Below are 11 crystals of space group Pm-3m that contain carbon. The columns give their bulk modulus, shear modulus and lattice parameter a. These values come from MACE-MPA-0 calculations in MACE.

```
crystal  bulk modulus (GPa)  shear modulus (GPa)  a (Å)
TiTa3C4              348.88               223.09   4.44
Hf3TiC4              267.72               197.47   4.60
TaV3C4               323.78               183.69   4.25
Hf4CN3               302.61               175.44   4.55
V3WC4                360.36               171.87   4.22
Zr4CN3               245.95               156.90   4.63
Co3HgC               182.83                81.72   3.84
Mn3InC               141.02                81.25   3.99
Sc4C3N               154.50                77.09   4.65
MgNi3C               167.04                68.96   3.81
Ni3HgC               177.57                62.85   3.86
```

- Crystals with a higher shear modulus mostly have a higher bulk modulus as well. This is a tendency, not a strict rule.
- An exception: Hf3TiC4 has a shear modulus of 197.47 GPa, above the 171.87 GPa of V3WC4. Its bulk modulus, 267.72 GPa, is lower than the 360.36 GPa of V3WC4.
- The bulk modulus ranges from 141.02 GPa to 360.36 GPa. The low end is Mn3InC. The high end is V3WC4.